## Results for hydrogen interstitials: maximum shift of a host atom and maximum gap near the Fermi level

Calculated values of maximum shift of a host atom and maximum gap near the Fermi level are given below for 12 hydrogen interstitials. All calculations were performed with PBEsol in VASP.

```
crystal    crystal structure                                                                     defect  max. shift of a host atom (Å)  max. gap near the Fermi level (eV)
SiC                      R3m                                           H interstitial, cell of 41 atoms                          0.131                                1.42
Al5InSb6                C222                                           H interstitial, cell of 25 atoms                          0.708                                0.84
Li3Sb                  Fm-3m                                           H interstitial, cell of 33 atoms                          0.420                                0.25
Li2TaNbO6                 R3                                           H interstitial, cell of 41 atoms                          0.264                                3.21
K2SiF6                 Fm-3m                                           H interstitial, cell of 37 atoms                          0.007                                3.81
SiO2                    Pnnm  H interstitial, +0.8% biaxial strain in the (100) plane, cell of 25 atoms                          0.200                                5.25
NaHO                  P2_1/m                                           H interstitial, cell of 25 atoms                          0.930                                2.35
GeSn3O8                 Cmmm                                           H interstitial, cell of 25 atoms                          0.328                                1.05
AlN              zinc blende                                           H interstitial, cell of 55 atoms                          0.144                                3.14
MgCd3O4                P-43m                                           H interstitial, cell of 33 atoms                          0.435                                0.29
AlGa3GeO8                 Cm                                           H interstitial, cell of 27 atoms                          0.202                                2.55
MgZn4O5                   Cm                                           H interstitial, cell of 31 atoms                          0.395                                0.97
```

Crystals with a larger maximum gap near the Fermi level mostly have a smaller maximum shift of a host atom. An exception is seen for the H interstitial in Li2TaNbO6 and the H interstitial in SiC: the H interstitial in Li2TaNbO6 has the larger maximum gap near the Fermi level of the two (3.21 eV against 1.42 eV), yet its maximum shift of a host atom is larger (0.264 Å against 0.131 Å).